### Calculated density of states near the Fermi level and mean nearest-neighbour distance of crystals that contain copper

We calculate the density of states near the Fermi level and mean nearest-neighbour distance of 9 crystals that contain copper with PBE+D3(BJ) in Quantum ESPRESSO, and the following table reports the results.

```
crystal              DOS within 0.2 eV of the Fermi level (states/eV per atom)  mean nearest-neighbour distance (Å)
CuSbSe2 (P4mm)                                                            0.24                                2.543
In2CuBi2 (I4mm)                                                           0.50                                3.044
Al2Cu (I4/mcm)                                                            0.33                                2.500
GaCuSb2S5 (P3m1)                                                          0.18                                2.554
CuCl2 (P4/mmm)                                                            0.53                                2.244
CaCu5 (P6/mmm)                                                            0.42                                2.537
CuTe (Pmmn)                                                               0.35                                2.598
CuSe (P4/nmm)                                                             0.67                                2.423
Ca2CuBr2O2 (I4/mmm)                                                       0.13                                2.378
```

The mean nearest-neighbour distance spans a range from 2.244 Å for CuCl2 to 3.044 Å for In2CuBi2. We find no clear connection between the density of states near the Fermi level and the mean nearest-neighbour distance of these crystals.